For 10 crystals of space group Cmcm I calculated the formation energy, density and mean nearest-neighbour distance with MACE-MPA-0, using MACE, and the following table sets out the results. I have included the mean atomic mass, but it was not calculated in the same sense as the other columns. It comes from the formula alone.

```
crystal   mean atomic mass (u)  formation energy (eV/atom)  density (g/cm³)  mean nearest-neighbour distance (Å)
LaGe                       106                      −0.536              6.0                                 3.12
Al2O3                       20                      −2.881              4.0                                 1.88
ScBiSO2                     64                      −2.011              6.5                                 2.32
Ga2O3                       37                      −1.751              6.5                                 1.97
LaY2NbO7                    47                      −3.465              5.6                                 2.12
Al2Cu                       39                      −0.057              4.5                                 2.67
LaBiTe3                    146                      −0.805              6.9                                 3.06
CsPbI3                     144                      −1.188              4.9                                 3.41
La2PbO4                     78                      −2.799              7.1                                 2.40
CsCaYTe3                   107                      −1.366              4.3                                 3.16
```

I find the highest formation energy for Al2Cu, at −0.057 eV/atom, and the lowest for LaY2NbO7, at −3.465 eV/atom. Where the mean nearest-neighbour distance is larger, the formation energy is mostly higher as well. I would point to CsPbI3 and Al2Cu as a case that goes against this. Although CsPbI3 has the larger mean nearest-neighbour distance (3.41 Å, compared with 2.67 Å), its formation energy (−1.188 eV/atom) is lower than that of Al2Cu (−0.057 eV/atom). Likewise, La2PbO4 has a larger mean nearest-neighbour distance than Ga2O3, at 2.40 Å compared with 1.97 Å, while its formation energy, −2.799 eV/atom, is lower than that of Ga2O3, which is −1.751 eV/atom. Of the crystals in the table, 5 contain oxygen. Their mean formation energy is −2.581 eV/atom, against −0.790 eV/atom for the remaining ones.